Using PET-MAD-S 1.6 in UPET, we calculated the change in volume per atom and distance to the site's neighbours of 12 point defects in crystals that contain gallium, and the results are collected in the table below.

```
crystal      crystal structure                                             defect  change in volume (%)  mean distance to neighbours (Å)
Ga4In2As3N3                 Cm                                            16.7% S                  -0.8                           2.5262
AlGaIn4Sb6                  Pm                         Cd-doped, cell of 24 atoms                  -0.4                           2.7851
Ga2InP3                     Cm  25% Mg, −3.6% biaxial strain in the (11-20) plane                  -0.4                           2.4163
Ga3In2N5                   R3m                                            6.67% O                  -0.4                           2.1149
Ga3AlAs4                  Amm2                                           12.5% Si                  -0.4                           2.3921
AlGa2InSe6                  R3                         Zn-doped, cell of 30 atoms                  -0.2                           2.6157
Al5GaAs6                  Pmm2                                           4.17% Se                   0.3                           2.5598
Al5GaAs2P4                  Cm                         Se-doped, cell of 36 atoms                   0.7                           2.7024
GaInAs2                     Cm                                             25% Ge                   1.1                           2.4940
GaAgSe2                  I-42d                         Hg-doped, cell of 32 atoms                   1.5                           2.6414
AlGa5P3N3                 P3m1                          O-doped, cell of 36 atoms                   1.8                           2.2178
Nb4GaSe8                 F-43m                                           12.5% Te                   2.0                           2.7221
```

No crystal in the table has a distance to the site's neighbours above that of Cd-doped AlGaIn4Sb6, which comes to 2.7851 Å, and none falls below that of Ga3In2N5 with 6.67% O, at 2.1149 Å. There is no obvious pattern linking the distance to the site's neighbours to the change in volume per atom in this set. Se-doped Al5GaAs2P4 (2.7024 Å) and Nb4GaSe8 with 12.5% Te (2.7221 Å) are a near match in distance to the site's neighbours. In change in volume per atom, however, they stand well apart, at 0.7 % and 2.0 %.